### Crystals of three elements: minimum direct gaps

Calculations with LDA in SIESTA gave the minimum direct gaps of 9 crystals of three elements shown in the table. The calculations use structures previously relaxed with PBE. Unlike the other columns, mean atomic mass does not come from the calculations but from the formula.

| crystal | structure | mean atomic mass (u) | minimum direct gap (eV) |
|---|---|---|---|
| CoSbS | P2_13 | 70.92 | 0.70 |
| ZrPbS3 | Pnma | 78.92 | 1.22 |
| TaSbO5 | I4mm | 54.67 | 1.69 |
| TiGeO4 | P-4m2 | 30.75 | 1.79 |
| Sc2InN3 | P-3m1 | 41.13 | 2.03 |
| Li3PS4 | I-42m | 22.50 | 2.66 |
| YTaO4 | C2/c | 55.64 | 4.06 |
| SrCO3 | Pnma | 29.53 | 4.36 |
| CaCO3 | Pnma | 20.02 | 4.51 |

Minimum direct gap and mean atomic mass tend to move in opposite directions across the table. YTaO4 departs from the tendency relative to TiGeO4: minimum direct gap 4.06 eV against 1.79 eV, mean atomic mass 55.64 u against 30.75 u. Its mean atomic mass is thus higher although its minimum direct gap is larger.

Minimum direct gap: maximum 4.51 eV for CaCO3, minimum 0.70 eV for CoSbS. The 5 crystals that contain oxygen have a mean minimum direct gap of 3.28 eV. For the others, the mean is 1.65 eV.